Mean nearest-neighbour distance and formation energy across crystals of three elements

Calculated mean nearest-neighbour distance and formation energy for 13 crystals of three elements follow. Method: PBEsol, program: VASP 6.6.1.

| crystal | mean nearest-neighbour distance (Å) | formation energy (eV/atom) |
|---|---|---|
| Si3Ge3N8 (P31c) | 1.764 | −0.737 |
| Fe3CoB4 (Pm) | 1.951 | −0.447 |
| ScNbO4 (Pc) | 1.977 | −3.189 |
| WMoN (I-4m2) | 2.089 | −0.339 |
| InAuO2 (P3m1) | 2.148 | −0.470 |
| Zn6SeS5 (P3m1) | 2.328 | −0.782 |
| Ti3Mo3Si5 (Cm) | 2.390 | −0.129 |
| Fe2Co3Cu3 (P4mm) | 2.442 | 0.094 |
| AlSbAs2 (P3m1) | 2.654 | 0.031 |
| Li2AuGe (F-43m) | 2.661 | −0.513 |
| LaAgSe2 (P2_12_12_1) | 2.729 | −1.241 |
| YSc3As4 (R-3m) | 2.736 | −1.443 |
| Ca4CBr4 (I4/mmm) | 2.768 | −1.379 |

No clear link between mean nearest-neighbour distance and formation energy appears in these data.